The table that follows reports the elastic constant C12, elastic constant C33 and shear modulus of 7 crystals that contain iridium, each calculated with PBEsol in GPAW 26.7.0.

```json
[
  {"crystal": "NaIrS2", "structure": "P-3m1", "C12 (GPa)": 62.24, "C33 (GPa)": 97.96, "shear modulus (GPa)": 40.49},
  {"crystal": "KIrS2", "structure": "P-3m1", "C12 (GPa)": 59.24, "C33 (GPa)": 112.31, "shear modulus (GPa)": 41.66},
  {"crystal": "Al2CuIr", "structure": "P4/mmm", "C12 (GPa)": 134.84, "C33 (GPa)": 217.26, "shear modulus (GPa)": 81.13},
  {"crystal": "ZrIrSi3", "structure": "I4mm", "C12 (GPa)": 156.27, "C33 (GPa)": 285.42, "shear modulus (GPa)": 35.36},
  {"crystal": "AlGaIr2", "structure": "P4/mmm", "C12 (GPa)": 225.72, "C33 (GPa)": 291.45, "shear modulus (GPa)": 67.08},
  {"crystal": "NbRhIr2", "structure": "P4/mmm", "C12 (GPa)": 211.16, "C33 (GPa)": 514.87, "shear modulus (GPa)": 202.01},
  {"crystal": "IrRu2", "structure": "CdI2 type", "C12 (GPa)": 203.25, "C33 (GPa)": 745.23, "shear modulus (GPa)": 239.46}
]
```

As a rule, though not without exceptions, a higher elastic constant C12 goes along with a higher elastic constant C33 in this set. Compare AlGaIr2 with IrRu2. The elastic constant C12 is higher for AlGaIr2 (225.72 GPa against 203.25 GPa), but the elastic constant C33 of AlGaIr2 is lower (291.45 GPa against 745.23 GPa).